## Worked example with crystals that contain sulfur: mean nearest-neighbour distance, density and band gap

Here we look at 19 crystals that contain sulfur. For each one, the table gives the mean nearest-neighbour distance, density and band gap as calculated with SCAN using VASP 6.6.1.

```
crystal,mean nearest-neighbour distance (Å),density (g/cm³),band gap (eV)
CaSO4 (F-43m),1.5875,1.49,5.7
Sr2SeSO6 (Pm),1.8170,4.34,4.3
MgS (P4_2/mnm),2.4244,2.00,4.1
Mg2SeS (R3m),2.4753,2.74,3.4
BaNa2SiS4 (I-42m),2.4172,2.89,3.4
Ga2CdS4 (spinel),2.4712,4.49,1.9
LiY3Te2S3 (P-62m),2.5466,3.00,1.9
Cd4SeS3 (P3m1),2.5507,4.98,1.2
ZrHgS3 (R-3c),2.4919,5.70,0.9
Zn2TeS (P3m1),2.4110,5.08,0.7
BaTiS3 (Amm2),2.5191,4.11,0.3
Hg2TeS (P-4m2),2.6489,7.80,0.0
InPS2 (P-6m2),2.5311,4.30,0.0
Hg3Se2S (P3m1),2.6085,7.84,0.0
Cd4Te3S (Pm-3m),2.9613,6.91,0.0
Sn2TeS (P4/mmm),3.0503,5.80,0.0
AuS (wurtzite),2.3244,8.97,0.0
HgS (zinc blende),2.5560,7.51,0.0
HfS2 (fluorite),2.6763,6.83,0.0
```

Among these crystals, Sn2TeS has the largest mean nearest-neighbour distance (3.0503 Å). The smallest value, 1.5875 Å, is found for CaSO4. As a general pattern, the mean nearest-neighbour distance tends to be smaller where the band gap is larger. Some crystals may not follow it. Looking closely, LiY3Te2S3 and AuS do not fit the pattern. The band gap is 1.9 eV for LiY3Te2S3 and 0.0 eV for AuS, while the mean nearest-neighbour distance is 2.5466 Å for LiY3Te2S3 and 2.3244 Å for AuS, so the mean nearest-neighbour distance of LiY3Te2S3 is larger.

Keep in mind that these calculations say nothing about whether every crystal here can actually be made. Some are known only on paper.